# Exercise: Debye temperature and density of crystals with the cubic perovskite structure

This exercise uses calculated data for 12 crystals with the cubic perovskite structure. The table gives Debye temperature and density, obtained with PET-OMat-S in UPET 0.3.1.

| crystal | elastic Debye temperature (K) | density (g/cm³) |
|---|---|---|
| CsPbI3 | 106 | 4.576 |
| CsPbBr3 | 127 | 4.444 |
| RbPbBr3 | 128 | 4.130 |
| RbSnBr3 | 146 | 3.632 |
| CsPbCl3 | 153 | 3.932 |
| CsHgCl3 | 161 | 4.639 |
| RbGeBr3 | 172 | 3.804 |
| CsSnF3 | 228 | 4.626 |
| TlBiO3 | 302 | 9.485 |
| YVO3 | 489 | 5.300 |
| SrHfO3 | 498 | 7.360 |
| BaTiO3 | 587 | 5.901 |

Look at the column for the density. Its largest entry, 9.485 g/cm³, is that of TlBiO3. Its smallest entry, 3.632 g/cm³, is that of RbSnBr3. Next we compare the Debye temperature with the density. Crystals with a higher Debye temperature mostly have a higher density as well.

An example against the trend is RbGeBr3 compared with CsPbI3. With 172 K against 106 K, RbGeBr3 has the higher Debye temperature. Its density, however, is lower: 3.804 g/cm³ against 4.576 g/cm³. Take CsPbCl3 3.932 g/cm³, CsPbBr3 4.444 g/cm³, CsPbI3 4.576 g/cm³. From one member to the next, a single element is replaced by the one below it in its group. Each step increases the density. We now average the density over two groups. For the 4 crystals that contain oxygen, the mean is 7.011 g/cm³. For all others it is 4.223 g/cm³.